**Computed densities of states near the Fermi level across crystals that contain scandium**

We calculated the densities of states near the Fermi level for 13 crystals that contain scandium using BLYP in SIESTA 5.4.2, and the results are gathered in the table. The crystal structures were relaxed beforehand with PBEsol, a different method from the one used for the values here. Keep in mind that the mean atomic mass is simply worked out from the formula and is not an output of the calculations.

```
crystal             DOS within 0.2 eV of the Fermi level (states/eV per atom)  mean atomic mass (u)
ScB2 (P6/mmm)                                                           0.301                  22.2
LiSc (P4/nmm)                                                           1.204                  25.9
ScGaCuO4 (R3m)                                                          0.440                  34.6
Sc2ZnAl (Heusler)                                                       0.622                  45.6
Sc7V (P-6m2)                                                            1.929                  45.7
Sc2V2NiCu (P4/mmm)                                                      0.909                  52.3
Sc2V2CoCu (P4/mmm)                                                      0.795                  52.4
LaScTiBiO6 (R3)                                                         0.298                  53.7
ScGe (Cmcm)                                                             0.527                  58.8
LaScRuBiO6 (R3)                                                         0.426                  59.0
Sc2V2CuPt (P4/mmm)                                                      0.947                  75.1
ScGaGeTe4 (I-4m2)                                                       0.537                  99.7
ScInGeTe4 (I-4m2)                                                       0.425                 106.1
```

- Of all entries, Sc7V has the highest density of states near the Fermi level (1.929 states/eV per atom) and LaScTiBiO6 has the lowest density of states near the Fermi level (0.298 states/eV per atom).
- In this table the density of states near the Fermi level and the mean atomic mass show no clear relation to each other.
- The 4 crystals that contain vanadium have a mean density of states near the Fermi level of 1.145 states/eV per atom. The others average 0.531 states/eV per atom.
- ScGe and ScGaGeTe4 have nearly the same density of states near the Fermi level (0.527 states/eV per atom and 0.537 states/eV per atom), but their mean atomic masses differ clearly: 58.8 u against 99.7 u.